### Calculated minimum optical phonon frequency, elastic constant C44 and bulk modulus across crystals that contain molybdenum

Using SevenNet-l3i5 in SevenNet, we calculated the minimum optical phonon frequency, elastic constant C44 and bulk modulus of 19 crystals that contain molybdenum, and the results are listed below.

| crystal | min. optical phonon at Γ (cm⁻¹) | C44 (GPa) | bulk modulus (GPa) |
|---|---|---|---|
| WMoO6 (P4/mmm) | −283 | 57.14 | 205 |
| ZrMoN2 (R-3m) | −182 | 91.27 | 271 |
| ZrMoSe8 (P422) | 44 | 15.48 | 32 |
| Ti3Co8Mo (R3m) | 45 | 71.38 | 211 |
| W2MoN3 (P-6m2) | 59 | 69.75 | 377 |
| NbAlMoC (P-6m2) | 62 | 76.86 | 157 |
| TiMo3CN3 (P3m1) | 64 | 74.75 | 302 |
| TiTa2Mo2C5 (I4/mmm) | 70 | 79.53 | 294 |
| ZrMoN2 (P-6) | 72 | 69.87 | 261 |
| Nb2Co7WMo3 (R3m) | 73 | 68.28 | 234 |
| MnCoMo2Ge2 (P3m1) | 85 | 28.19 | 176 |
| Hf3Mo3Sn2 (R32) | 86 | 60.29 | 146 |
| TiCoAuMo (P4mm) | 95 | 64.46 | 162 |
| TaMoN (P3m1) | 98 | 71.56 | 272 |
| CoNiMoSi6 (I4mm) | 123 | 71.88 | 171 |
| HfMoSiC (R3m) | 132 | 79.19 | 185 |
| VMoC (P3m1) | 173 | 72.74 | 203 |
| VMoC (R3m) | 174 | 56.32 | 224 |
| CrMoC (P3m1) | 174 | 74.87 | 272 |

- WMoO6 and VMoC (P3m1) have nearly the same bulk modulus (205 GPa and 203 GPa), but their minimum optical phonon frequency differs clearly: −283 cm⁻¹ against 173 cm⁻¹.
- In this table, bulk modulus and minimum optical phonon frequency show no clear relation to each other.
- On average, the minimum optical phonon frequency is −50 cm⁻¹ for the 3 crystals that contain tungsten, and 82 cm⁻¹ for the others.

A quick reading guide for the phonon table: frequencies listed as negative are imaginary, and any imaginary frequency shows that the structure is unstable in this form.